## Calculated density, volume per atom and band gap of crystals of space group Cm that contain selenium

Here we look at 11 crystals of space group Cm that contain selenium. Their density, volume per atom and band gap were calculated with PBE, using VASP, and are collected in the table. No calculation is needed for the mean atomic mass, which is determined by the formula alone.

| crystal | density (g/cm³) | mean atomic mass (u) | volume per atom (Å³) | band gap (eV) |
|---|---|---|---|---|
| Ir3TeSe5 | 9.72 | 122.12 | 20.857 | 0.00 |
| Bi5Sb3Te3Se3 | 7.28 | 144.99 | 33.053 | 0.00 |
| Ge2BiSbTe2Se3 | 5.93 | 107.57 | 30.142 | 0.00 |
| ZnBe2Cd4HgSe8 | 5.52 | 85.34 | 25.655 | 0.65 |
| Ge5Te3SeS | 5.49 | 85.70 | 25.907 | 0.60 |
| ZnCd6Te6Se | 5.49 | 113.17 | 34.260 | 0.54 |
| CuAgGeSe3 | 5.46 | 80.16 | 24.392 | 0.00 |
| Cd4Se3S | 5.17 | 89.83 | 28.871 | 0.61 |
| Mg2Cd3TeSe4 | 4.61 | 82.93 | 29.897 | 1.04 |
| BeCdSeS | 4.53 | 58.11 | 21.293 | 1.66 |
| CsK3Se6 | 3.52 | 72.40 | 34.191 | 0.72 |

On the whole, the density decreases as the band gap increases. Not every pair follows this. Although ZnBe2Cd4HgSe8 has a larger band gap than CuAgGeSe3 (0.65 eV against 0.00 eV), its density is higher (5.52 g/cm³ against 5.46 g/cm³).